## Table of minimum direct gaps for crystals that contain hafnium

In the table, 9 crystals that contain hafnium are listed together with their minimum direct gaps, obtained from WC calculations performed in GPAW 26.7.0. The geometries were taken from an earlier relaxation with r2SCAN. No calculation is involved in the mean atomic mass, which is determined by the formula.

| crystal | structure | minimum direct gap (eV) | mean atomic mass (u) |
|---|---|---|---|
| HfO2 | Pca2_1 | 4.55 | 70.16 |
| BaSrHf2O6 | P4/mmm | 3.66 | 67.79 |
| HfCdO3 | R-3 | 3.04 | 67.78 |
| KLaHf2O6 | Amm2 | 3.66 | 63.10 |
| ZrHf3O8 | P-4m2 | 4.35 | 62.89 |
| Hf2GeSnO8 | Cmmm | 1.95 | 56.36 |
| Hf2SiSnO8 | I-4m2 | 3.49 | 52.65 |
| HfWSi2O8 | Imm2 | 0.21 | 45.54 |
| ZrHfTi2O8 | Cm | 2.98 | 41.12 |

The minimum direct gaps range from 0.21 eV for HfWSi2O8 to 4.55 eV for HfO2. A broad positive relation between minimum direct gap and mean atomic mass is observed: a larger minimum direct gap mostly goes with a higher mean atomic mass. Compare ZrHf3O8 and HfCdO3: the minimum direct gap is larger for ZrHf3O8 (4.35 eV against 3.04 eV), whereas the mean atomic mass of ZrHf3O8 is lower (62.89 u against 67.78 u). This does not follow the tendency.